The minimum direct gaps of crystals that contain oxygen

This table gives the minimum direct gaps of 13 crystals that contain oxygen. The figures were calculated, using PBE within SIESTA. Before these calculations, the structures were relaxed using PBEsol, which is not the method used for the values here. The mean atomic mass in the table is not a calculated result. It follows directly from the chemical formula.

| crystal | structure | mean atomic mass (u) | minimum direct gap (eV) |
|---|---|---|---|
| NaNbO3 | Cmcm | 33 | 1.738 |
| Mg3ZnO4 | P4/mmm | 25 | 3.603 |
| TaVO5 | I4mm | 45 | 0.148 |
| Sr2ZrTiO6 | Pmm2 | 41 | 2.865 |
| ScNb2InO8 | P2 | 39 | 3.338 |
| Hf2SiPbO8 | Imm2 | 60 | 0.945 |
| AlGa3O6 | R3 | 33 | 3.493 |
| ZrHfGe2O6 | P4/mmm | 51 | 1.431 |
| LaTa2AgO7 | P4/mmm | 66 | 2.003 |
| ScBiO3 | P3m1 | 60 | 1.400 |
| MgZnCdO3 | P3m1 | 42 | 1.186 |
| TiSiO4 | C2 | 23 | 3.953 |
| Ba3P6N8O6 | P-3 | 35 | 4.836 |

The minimum direct gap and the mean atomic mass tend to move in opposite directions: a larger minimum direct gap mostly goes with a lower mean atomic mass. Compare LaTa2AgO7 with TaVO5. The minimum direct gap is 2.003 eV for LaTa2AgO7 and 0.148 eV for TaVO5, so LaTa2AgO7 has the larger minimum direct gap, but its mean atomic mass is higher: 66 u against 45 u. Another counter-example is given by ScNb2InO8 and NaNbO3. Although ScNb2InO8 has a larger minimum direct gap (3.338 eV, against 1.738 eV for NaNbO3), its mean atomic mass of 39 u is higher than the 33 u found for NaNbO3. The minimum direct gap ranges from 0.148 eV for TaVO5 up to 4.836 eV for Ba3P6N8O6.